The table below lists elastic constant C11, elastic constant C12 and maximum zone-centre phonon frequency without LO shift for 15 crystals that contain tin, calculated with PET-OMat-S in UPET.

| crystal | C11 (GPa) | C12 (GPa) | max. phonon at Γ, no LO shift (cm⁻¹) |
|---|---|---|---|
| In2AgAuSn2 (P-6m2) | 68 | 70.92 | 123.2 |
| AuSnSb (P2_13) | 96 | 60.71 | 146.6 |
| Fe2Pt2SnSb (R3m) | 160 | 102.24 | 176.5 |
| Ge5Sn2Pb3 (I-4m2) | 75 | 16.63 | 200.2 |
| PbSnS2 (R-3m) | 88 | 30.30 | 220.0 |
| LuW6Sn6 (P6/mmm) | 263 | 118.39 | 223.7 |
| Zn4Ni5Sn (P4/mmm) | 143 | 148.19 | 231.8 |
| ThRu2Sn2 (I4/mmm) | 154 | 133.42 | 252.3 |
| Mn3Co3Sn2 (P-4m2) | 144 | 100.66 | 257.2 |
| Zr2Fe4SnC (P4/mmm) | 235 | 156.88 | 287.0 |
| Al5Au4Sn3 (P-42m) | 109 | 71.31 | 294.5 |
| CoNiSiSn (P4mm) | 162 | 148.83 | 324.8 |
| CsLiSnN2 (P-4m2) | 107 | 28.98 | 509.9 |
| Mg4CdSnO6 (P-3m1) | 225 | 72.26 | 575.5 |
| SiSnC2 (I-42d) | 276 | 103.07 | 780.6 |

The highest elastic constant C12 in the table belongs to Zr2Fe4SnC at 156.88 GPa, the lowest to Ge5Sn2Pb3 at 16.63 GPa. Crystals with a higher elastic constant C12 mostly have a higher elastic constant C11 as well. Compare Zn4Ni5Sn and Mg4CdSnO6: Zn4Ni5Sn has the higher elastic constant C12 (148.19 GPa, 72.26 GPa), yet its elastic constant C11 of 143 GPa is lower than that of Mg4CdSnO6, 225 GPa. A similar elastic constant C12 does not mean a similar elastic constant C11: Fe2Pt2SnSb and SiSnC2 have 102.24 GPa and 103.07 GPa, but 160 GPa and 276 GPa.

Calculations like these say nothing about whether every crystal here can be made, and some are known only on paper.